## Computed electron affinity, ionisation energy and band gap across films that contain germanium

The table lists electron affinity, ionisation energy and band gap for 6 films that contain germanium. All values were obtained from PBE+rVV10L calculations in VASP 6.6.1. Geometry relaxation had been carried out with PBEsol before these calculations.

<table>
<tr><th>crystal</th><th>crystal structure</th><th>film</th><th>electron affinity (eV)</th><th>ionisation energy (eV)</th><th>band gap (eV)</th></tr>
<tr><td>GeO2(001)</td><td>rutile</td><td>4.3 Å</td><td>6.303</td><td>6.86</td><td>0.6</td></tr>
<tr><td>BeGeAs2(11-20)</td><td>R3m</td><td>7.6 Å</td><td>4.742</td><td>4.96</td><td>0.2</td></tr>
<tr><td>SiGe3Sn2(100)</td><td>Imm2</td><td>8.3 Å, H-capped</td><td>3.961</td><td>4.41</td><td>0.4</td></tr>
<tr><td>Ge2Sb2Te5(010)</td><td>Cm</td><td>6.0 Å</td><td>3.809</td><td>4.32</td><td>0.5</td></tr>
<tr><td>ZrGeO4(001)</td><td>I4_1/a</td><td>10.5 Å</td><td>3.690</td><td>7.54</td><td>3.9</td></tr>
<tr><td>MgGeO3(0001)</td><td>R-3</td><td>18.3 Å</td><td>2.052</td><td>5.83</td><td>3.8</td></tr>
</table>

The largest band gap in the table belongs to ZrGeO4(001) (3.9 eV), the smallest to BeGeAs2(11-20) (0.2 eV). The data show a tendency for band gap to be larger where ionisation energy is higher. For BeGeAs2(11-20) and Ge2Sb2Te5(010), the trend is reversed: 4.96 eV against 4.32 eV in ionisation energy, but 0.2 eV against 0.5 eV in band gap, so the band gap of BeGeAs2(11-20) is smaller. Among the 3 crystals that contain oxygen, the mean band gap is 2.8 eV. For all others it is 0.4 eV.